Here are density and effective hole mass of 15 crystals of space group P-1. Every number comes from an r2SCAN+D3(BJ) calculation in VASP 6.6.1.

| crystal | density (g/cm³) | hole mass (mₑ) |
|---|---|---|
| PCl2 | 2.085 | 1.3 |
| CuSiH12N2O6 | 2.595 | 1.9 |
| CuGeH12N2O6 | 2.962 | 2.1 |
| CuSnH12N2O6 | 3.211 | 2.6 |
| PBr2 | 3.407 | 1.5 |
| Zr3Se2S4 | 4.346 | 0.7 |
| Sn3Se2S4 | 4.910 | 0.8 |
| Hf4TiSnS12 | 5.328 | 0.8 |
| Sn3Se4S2 | 5.380 | 0.9 |
| Hf3Se2S4 | 6.509 | 0.7 |
| Hf2TeSeS2 | 6.822 | 0.3 |
| Bi4Sb2Te3Se4S2 | 6.879 | 0.5 |
| ZrHf3Se8 | 6.911 | 0.3 |
| Bi6Te3Se4S2 | 7.374 | 0.4 |
| Hg4Se3S | 8.305 | 0.7 |

The highest density in the table belongs to Hg4Se3S (8.305 g/cm³), the lowest to PCl2 (2.085 g/cm³). As density goes up, effective hole mass mostly goes down: entries with a higher density usually show a smaller effective hole mass.

Hg4Se3S goes against this: its density is higher than that of Hf2TeSeS2 (8.305 g/cm³ against 6.822 g/cm³), yet its effective hole mass is larger (0.7 mₑ against 0.3 mₑ). A further exception is CuSnH12N2O6 against PCl2. CuSnH12N2O6 has 3.211 g/cm³ for density and PCl2 has 2.085 g/cm³, so CuSnH12N2O6 has the higher density, while the effective hole mass of CuSnH12N2O6 (2.6 mₑ) is larger than that of PCl2 (1.3 mₑ). The 9 crystals that contain selenium have a mean density of 6.382 g/cm³, the rest a mean of 3.265 g/cm³. Density increases steadily down the group: CuSiH12N2O6 2.595 g/cm³, CuGeH12N2O6 2.962 g/cm³, CuSnH12N2O6 3.211 g/cm³. Caveat: the calculations say nothing about synthesis. Some of these crystals exist only on paper.